This memo reports the mean nearest-neighbour distance, surface energy and band gap of 18 films that contain mercury. All values were calculated with PBE using VASP.

| crystal | crystal structure | film | mean nearest-neighbour distance (Å) | surface energy (J/m²) | band gap (eV) |
|---|---|---|---|---|---|
| ZnCdHgS3(010) | Cm | 4.1 Å | 2.3506 | 0.21 | 1.90 |
| ZnHgTeS(11-20) | R3m | 8.6 Å | 2.4410 | 0.17 | 1.04 |
| Zn3CdHg2Se6(010) | Cm | 6.3 Å | 2.4868 | 0.20 | 1.26 |
| ZnCdHgSe3(11-20) | P3m1 | 4.3 Å | 2.5106 | 0.15 | 1.69 |
| Cd2HgSeS2(11-20) | P3m1 | 6.4 Å | 2.5393 | 0.28 | 1.31 |
| Cu2HgI4(101) | I-42m | 11.1 Å | 2.5992 | 0.06 | 0.95 |
| Hg2As3I(001) | C2/c | 16.6 Å | 2.6152 | 0.42 | 0.00 |
| Hg5Te3Se2(100) | Imm2 | 4.6 Å | 2.6906 | 0.08 | 1.20 |
| Hg3TeSe2(010) | Imm2 | 20.4 Å | 2.7083 | 0.15 | 0.00 |
| ZnCd3HgTe5(11-20) | R3m | 4.6 Å | 2.7346 | 0.14 | 1.80 |
| GaHg(001) | P2_13 | 8.6 Å | 2.7609 | 0.09 | 0.00 |
| ZnHg4Te5(100) | I-4m2 | 9.3 Å | 2.7623 | 0.12 | 0.67 |
| Cd3Hg2Te4Se(100) | I-4m2 | 9.3 Å | 2.7683 | 0.17 | 0.88 |
| Zr4CuHg(101) | P4/mmm | 9.3 Å | 2.9318 | 1.67 | 0.00 |
| CdHg(11-20) | R-3m | 14.2 Å | 3.0491 | 0.27 | 0.00 |
| PrHg2(11-20) | P6/mmm | 5.1 Å | 3.2696 | 0.72 | 0.00 |
| LaHg(110) | CsCl type | 11.1 Å | 3.3068 | 0.67 | 0.00 |
| KHg2(110) | Imma | 6.7 Å | 3.3127 | 0.22 | 0.00 |

For Hg5Te3Se2(100) and Hg3TeSe2(010), the mean nearest-neighbour distance differs only slightly (2.6906 Å against 2.7083 Å), whereas the band gap differs markedly (1.20 eV against 0.00 eV). In general, crystals with a larger mean nearest-neighbour distance have a smaller band gap, although the relation is not strict. The tendency is not followed by Cd3Hg2Te4Se(100) and Hg2As3I(001). Here Cd3Hg2Te4Se(100) has the larger mean nearest-neighbour distance, 2.7683 Å compared with 2.6152 Å, while its band gap of 0.88 eV is larger than the value of 0.00 eV for Hg2As3I(001). The results for ZnCd3HgTe5(11-20) and ZnHgTeS(11-20) do not follow the tendency either. ZnCd3HgTe5(11-20) shows the larger mean nearest-neighbour distance of the two (2.7346 Å compared with 2.4410 Å), whereas its band gap, at 1.80 eV, is larger than the value of 1.04 eV obtained for ZnHgTeS(11-20). The 6 crystals that contain zinc have a mean band gap of 1.39 eV, compared with 0.36 eV for the remaining crystals.